## Comparing films with (001) faces by work function and density of states near the Fermi level

Here the calculated work function and density of states near the Fermi level are shown for 8 films with (001) faces. The values come from PBEsol calculations carried out in GPAW 26.7.0. The crystal structures used here were relaxed beforehand with PBE.

```json
[
  {"crystal": "Mg(001)", "crystal structure": "fcc", "film": "15.8 Å", "work function (eV)": 3.669, "DOS within 0.2 eV of the Fermi level (states/eV per atom)": 0.541},
  {"crystal": "NbW2(001)", "crystal structure": "I4/mmm", "film": "4.8 Å", "work function (eV)": 4.059, "DOS within 0.2 eV of the Fermi level (states/eV per atom)": 2.045},
  {"crystal": "HfC(001)", "crystal structure": "rock salt", "film": "16.3 Å", "work function (eV)": 4.221, "DOS within 0.2 eV of the Fermi level (states/eV per atom)": 0.129},
  {"crystal": "TiSi(001)", "crystal structure": "Pnma", "film": "5.0 Å", "work function (eV)": 4.355, "DOS within 0.2 eV of the Fermi level (states/eV per atom)": 1.253},
  {"crystal": "Ta2NbGe6(001)", "crystal structure": "C222", "film": "13.6 Å", "work function (eV)": 4.475, "DOS within 0.2 eV of the Fermi level (states/eV per atom)": 0.650},
  {"crystal": "Te(001)", "crystal structure": "Pm-3m", "film": "16.0 Å", "work function (eV)": 4.650, "DOS within 0.2 eV of the Fermi level (states/eV per atom)": 0.620},
  {"crystal": "Cu2Ru(001)", "crystal structure": "I4/mmm", "film": "11.6 Å", "work function (eV)": 4.826, "DOS within 0.2 eV of the Fermi level (states/eV per atom)": 0.956},
  {"crystal": "TaB(001)", "crystal structure": "rock salt", "film": "9.2 Å", "work function (eV)": 4.948, "DOS within 0.2 eV of the Fermi level (states/eV per atom)": 0.203}
]
```

In this table, the density of states near the Fermi level and the work function show no clear relation to each other. Looking at the density of states near the Fermi level column, NbW2(001) comes out on top with 2.045 states/eV per atom and HfC(001) at the bottom with 0.129 states/eV per atom.